# Table of band gaps for crystals that contain potassium

I calculated the band gaps of 17 crystals that contain potassium with PBEsol, using FLEUR, and put the results in the table below. I didn't compute the mean atomic mass. It is simply worked out from the formula.

```
crystal       structure  mean atomic mass (u)  band gap (eV)
KSr2AsI2          P-6m2                    91           0.96
K2HgAs         P6_3/mmc                    88           0.00
K4AgAuSb2          C2/m                    88           1.00
K4AgAuAs2          C2/m                    76           1.03
KZnSb             P-6m2                    75           0.47
K3W               Fm-3m                    75           0.00
KTaO2          P6_3/mmc                    63           1.01
K5CuSb2            R-3m                    63           0.84
KZnAs      half-Heusler                    60           0.00
K4BeSb2            R-3m                    58           1.07
KSmO2          P6_3/mmc                    55           0.00
K2AgP              Cmcm                    54           1.13
K4Br2O           I4/mmm                    47           1.00
K5AgS3            P-62m                    44           1.14
KNbO3              Amm2                    36           1.94
KSrTi2O6         P4/mmm                    32           0.00
KLi2CuS2          P-6m2                    30           0.00
```

I can't see any clear relation between the mean atomic mass and the band gap in this table. K4AgAuAs2 and K3W have nearly the same mean atomic mass (76 u and 75 u), but their band gap differs clearly: 1.03 eV against 0.00 eV.

Measured band gaps are usually larger than those from PBEsol.